Films that contain oxygen: minimum direct gap and mean nearest-neighbour distance

This table holds minimum direct gap and mean nearest-neighbour distance for 9 films that contain oxygen, each obtained from PBE calculations run in the unnamed plane-wave code.

| crystal | crystal structure | film | minimum direct gap (eV) | mean nearest-neighbour distance (Å) |
|---|---|---|---|---|
| Na5La3Lu2O10(110) | – | 8 Å, Lu at the surface | 2.0 | 2.23 |
| KSbO3(11-20) | R-3 | 8.2 Å | 2.2 | 2.11 |
| ScInO3(11-20) | R3c | 5.5 Å | 1.9 | 2.04 |
| Sr2ZrTiO6(100) | I4/m | 5.7 Å | 3.6 | 2.02 |
| Li2NbBiO6(11-20) | R-3 | 10.5 Å | 1.0 | 1.96 |
| Mg2ZnCdO4(010) | Cm | 5.1 Å | 1.8 | 1.95 |
| ZnO(110) | zinc blende | 9.8 Å | 1.2 | 1.95 |
| SrMoO4(001) | I4_1/a | 6.1 Å | 3.8 | 1.90 |
| SnSiO4(100) | P-42_1m | 4.5 Å | 2.6 | 1.70 |

The minimum direct gap is largest for SrMoO4(001) at 3.8 eV and smallest for Li2NbBiO6(11-20) at 1.0 eV. The mean nearest-neighbour distance and the minimum direct gap do not follow each other in any clear way here.